**Calculated electron affinity and mean nearest-neighbour distance of sheets that contain chlorine**

This table collects the calculated electron affinity and mean nearest-neighbour distance of 11 sheets that contain chlorine. All values come from rVV10 calculations carried out in the unnamed code.

| crystal | form | electron affinity (eV) | mean nearest-neighbour distance (Å) |
|---|---|---|---|
| CaCl2O4 | single layer | 2.3 | 1.73 |
| CrClO | 3 layers | 5.1 | 2.11 |
| MnCl3 | single layer | 6.2 | 2.28 |
| CrCl3 | 2 layers | 5.0 | 2.37 |
| FeCl3 | 2 layers | 6.9 | 2.41 |
| TiGaCl6 | 2 layers | 5.4 | 2.42 |
| CoCl2 | single layer | 6.1 | 2.46 |
| CdNiCl4 | single layer | 5.8 | 2.48 |
| MnZnCl4 | 2 layers | 4.7 | 2.51 |
| MnNiBr2Cl2 | 2 layers | 5.7 | 2.52 |
| MgCl2 | 2 layers | 2.7 | 2.52 |

At 6.9 eV, the electron affinity of FeCl3 is the largest in the table. The electron affinity of CaCl2O4, at 2.3 eV, is the smallest. Judged from this table, electron affinity and mean nearest-neighbour distance are not related in any obvious manner.